Densities of states near the Fermi level of crystals that contain molybdenum

The table below lists densities of states near the Fermi level for 16 crystals that contain molybdenum, calculated with SCAN in VASP 6.6.1. Before these calculations, all crystal structures were relaxed with PBE. Mean atomic mass comes from the formula alone, not from the calculations.

| crystal | mean atomic mass (u) | DOS within 0.2 eV of the Fermi level (states/eV per atom) |
|---|---|---|
| Mo2GeC (P-4m2) | 69.1 | 0.594 |
| LaMoN3 (P4mm) | 55.4 | 0.084 |
| PtMo3 (Pm-3n) | 120.7 | 0.958 |
| W4Mo (I4/mmm) | 166.3 | 0.449 |
| Mo3Si (Pm-3n) | 79.0 | 0.435 |
| ZrMoC2 (R-3m) | 52.8 | 0.300 |
| MoB2 (P6/mmm) | 39.2 | 0.474 |
| W5Mo (Cmmm) | 169.2 | 0.438 |
| AlGaMo6 (Pm-3) | 84.1 | 0.457 |
| Ti3MoSi4 (Pm) | 44.0 | 0.546 |
| NbW2Mo2 (Fmmm) | 130.5 | 0.452 |
| MoSi2 (I4/mmm) | 50.7 | 0.069 |
| WMo (R-3m) | 139.9 | 0.697 |
| ZrMoN2 (P4/mmm) | 53.8 | 0.634 |
| TaMoC2 (R-3m) | 75.2 | 0.429 |
| NbMo2N3 (Immm) | 54.5 | 0.598 |

In this set, density of states near the Fermi level does not follow mean atomic mass in any clear way. Of all entries, PtMo3 has the highest density of states near the Fermi level, at 0.958 states/eV per atom. MoSi2 has the lowest, at 0.069 states/eV per atom. LaMoN3 and NbMo2N3 have nearly the same mean atomic mass (55.4 u and 54.5 u) but clearly different density of states near the Fermi level (0.084 states/eV per atom and 0.598 states/eV per atom).